The work function and surface energy of some films that contain tantalum

Below are 12 films that contain tantalum. Their work function and surface energy come from calculations with PBE in GPAW 26.7.0.

\begin{tabular}{lrrrr}
\hline
crystal & crystal structure & film & work function (eV) & surface energy (J/m²) \\
\hline
TaReSi4(100) & C2/m & 11.9 Å & 5.0 & 2.0 \\
TaNi3(100) & Pmmn & 6.4 Å & 4.8 & 2.2 \\
TaNb(010) & Cmme & 9.4 Å & 4.6 & 2.2 \\
TiTa(010) & Cmmm & 9.3 Å & 4.6 & 2.1 \\
Ta2NbRu3(110) & P4/mmm & 6.5 Å & 4.5 & 2.3 \\
TaWN2(11-20) & P-6m2 & 7.3 Å & 4.5 & 2.1 \\
TaNbAsP(010) & Imm2 & 5.1 Å & 4.4 & 2.5 \\
Ta2Ni(101) & I4/mcm & 9.6 Å & 4.3 & 2.7 \\
TaNbBi2(010) & Imm2 & 5.8 Å & 4.0 & 0.9 \\
TaNb3N4(11-20) & P-6m2 & 4.5 Å & 4.0 & 2.5 \\
TaMoCN(11-20) & P3m1 & 7.3 Å & 3.9 & 2.8 \\
Sr2LaTaAs4(100) & C2/m & 21.4 Å & 1.8 & 1.1 \\
\hline
\end{tabular}

The largest work function belongs to TaReSi4(100), with 5.0 eV. The smallest work function belongs to Sr2LaTaAs4(100), with 1.8 eV. Looking at the work function and the surface energy together, we find no clear relation between them.